Here are calculated band gaps for 14 crystals that contain tin. The calculations were done with HSE06 in VASP 6.6.1. I used structures that had already been relaxed with rev-vdW-DF2. The mean atomic mass needs no calculation and follows directly from each formula.

| crystal | structure | band gap (eV) | mean atomic mass (u) |
|---|---|---|---|
| Hf2PtSn2Te10 | P3m1 | 0.0 | 138 |
| ZrSn2SeS5 | P3m1 | 1.3 | 63 |
| Sn8Se7S | Cm | 1.0 | 96 |
| SnS2 | P6_3mc | 1.9 | 61 |
| PtSn4S10 | P-3m1 | 1.4 | 66 |
| SnPbTeS | Amm2 | 0.8 | 121 |
| MgSnO2 | Imma | 2.6 | 44 |
| Sn2As2Te4S | P-3m1 | 0.4 | 103 |
| BaSn2O3 | P4/nmm | 0.0 | 70 |
| SnS | P6_3mc | 0.0 | 75 |
| Zn2Ge3Sn3O8 | P4mm | 1.5 | 52 |
| SnPbTeS | R3m | 1.0 | 121 |
| Ge2Sn2TeSe3 | Pm | 0.8 | 93 |
| GeSnSb4Te8 | R-3m | 0.4 | 121 |

On the whole, mean atomic mass falls as band gap rises in this table, with some exceptions. One exception is SnPbTeS (R3m): its band gap is larger than that of BaSn2O3 (1.0 eV against 0.0 eV), yet its mean atomic mass is higher (121 u against 70 u). A further case is SnPbTeS (Amm2) compared with SnS. Its band gap is larger (0.8 eV versus 0.0 eV), and still the mean atomic mass comes out higher for SnPbTeS (Amm2), at 121 u against 75 u for SnS.